We calculated surface energy and mean nearest-neighbour distance for 8 films with (001) faces that contain palladium. The method was EAM and the program was LAMMPS. The results are collected in the table below.

\begin{tabular}{lrrrr}
\hline
crystal & crystal structure & film & surface energy (J/m²) & mean nearest-neighbour distance (Å) \\
\hline
NiPd(001) & C2/m & 17.3 Å & 1.81 & 2.5612 \\
Pd2Pt3(001) & C2/m & 4.4 Å & 2.09 & 2.6674 \\
Ag2Pd(001) & Immm & 13.0 Å & 1.13 & 2.7956 \\
Pd(001) & fcc & 5.8 Å & 1.36 & 2.6883 \\
Fe2CoPd(001) & Cmcm & 4.0 Å & 1.65 & 2.4481 \\
Pd2Pt(001) & I4/mmm & 5.9 Å & 1.39 & 2.7329 \\
Au2Pd(001) & I4/mmm & 6.0 Å & 1.10 & 2.7549 \\
AuPd2(001) & Cmcm & 5.9 Å & 1.41 & 2.7250 \\
\hline
\end{tabular}

- The mean nearest-neighbour distance and the surface energy tend to move in opposite directions. A crystal with a larger mean nearest-neighbour distance usually has a lower surface energy.
- Not every pair fits. Compare Pd2Pt3(001) (mean nearest-neighbour distance 2.6674 Å, surface energy 2.09 J/m²) with Fe2CoPd(001) (mean nearest-neighbour distance 2.4481 Å, surface energy 1.65 J/m²). The mean nearest-neighbour distance is larger for Pd2Pt3(001), and yet the surface energy is higher.
- Of all the crystals here, Pd2Pt3(001) has the highest surface energy, with 2.09 J/m². The lowest surface energy is found for Au2Pd(001), with 1.10 J/m².